Using Quantum ESPRESSO at the PBEsol level, the mean nearest-neighbour distance and density were worked out for 13 crystals that contain niobium, as the table shows. No calculation was needed for the mean atomic mass, which followed from each formula.

| crystal | structure | mean atomic mass (u) | mean nearest-neighbour distance (Å) | density (g/cm³) |
|---|---|---|---|---|
| Zr4Nb2C3N3 | Pm | 52.4 | 2.2490 | 7.4 |
| NbMoSiC | Pmn2_1 | 57.2 | 2.2753 | 7.4 |
| Ta2Nb2SiN2 | I-4m2 | 86.3 | 2.1426 | 10.5 |
| ZrTiNb2O8 | I4/mmm | 37.7 | 2.1320 | 6.2 |
| ZrNb3N4 | R-3m | 53.2 | 2.2001 | 8.2 |
| NbPO4 | Cmmm | 31.3 | 1.7606 | 5.5 |
| ZrNbP | Pnma | 71.7 | 2.5839 | 7.2 |
| Nb3Al | Pm-3n | 76.4 | 2.6466 | 7.5 |
| Ba2TiNbS6 | P-3m1 | 60.8 | 2.6182 | 4.5 |
| NbMo2 | CdI2 type | 94.9 | 2.6688 | 9.6 |
| NaNbO3 | cubic perovskite | 32.8 | 2.1338 | 4.4 |
| Ta3NbCr2C6 | Pmm2 | 67.7 | 2.1439 | 10.9 |
| NbCu | CsCl type | 78.2 | 2.6725 | 8.8 |

Among these crystals, NbCu had the largest mean nearest-neighbour distance, at 2.6725 Å, and NbPO4 the smallest, at 1.7606 Å. Where the mean nearest-neighbour distance was larger, the mean atomic mass was usually higher too.

A counterexample came from Ba2TiNbS6 and Ta2Nb2SiN2: with 2.6182 Å the mean nearest-neighbour distance of Ba2TiNbS6 was larger than the 2.1426 Å of Ta2Nb2SiN2, but its mean atomic mass of 60.8 u was lower than 86.3 u. Although the mean nearest-neighbour distance of Ta2Nb2SiN2 (2.1426 Å) was close to that of NaNbO3 (2.1338 Å), their mean atomic masses differed markedly, at 86.3 u and 32.8 u. Not all of these crystals were necessarily makeable, and calculations like these could not tell. Some existed only on paper.